The table below lists the ionisation energy, band gap and electron affinity of 8 single layers that contain selenium, all calculated with LDA in GPAW. The calculations start from structures that had already been relaxed with PBEsol.

| crystal | ionisation energy (eV) | band gap (eV) | electron affinity (eV) |
|---|---|---|---|
| MoSeS | 5.82 | 1.59 | 4.236 |
| ZrHfSe4 | 5.68 | 0.31 | 5.377 |
| As4SeS5 | 5.60 | 1.91 | 3.692 |
| WMo3Se8 | 5.52 | 1.53 | 3.991 |
| Sb2SeS2 | 5.39 | 0.77 | 4.625 |
| Sb2Se3 | 5.38 | 0.69 | 4.690 |
| BiSb3Te4Se2 | 5.27 | 0.62 | 4.653 |
| MnBi2Se4 | 5.27 | 0.45 | 4.827 |

At one end of the range stands ZrHfSe4, whose electron affinity of 5.377 eV is the largest in the table, and at the other end As4SeS5, with 3.692 eV. The band gap and the electron affinity tend to move in opposite directions: where the band gap is larger, the electron affinity is mostly smaller. The tendency does not hold for every pair. MoSeS has the larger band gap (1.59 eV against 1.53 eV for WMo3Se8), yet its electron affinity of 4.236 eV is larger than that of WMo3Se8, at 3.991 eV. A mean electron affinity of 4.184 eV is found for the 3 crystals that contain sulfur, against 4.708 eV for all other entries.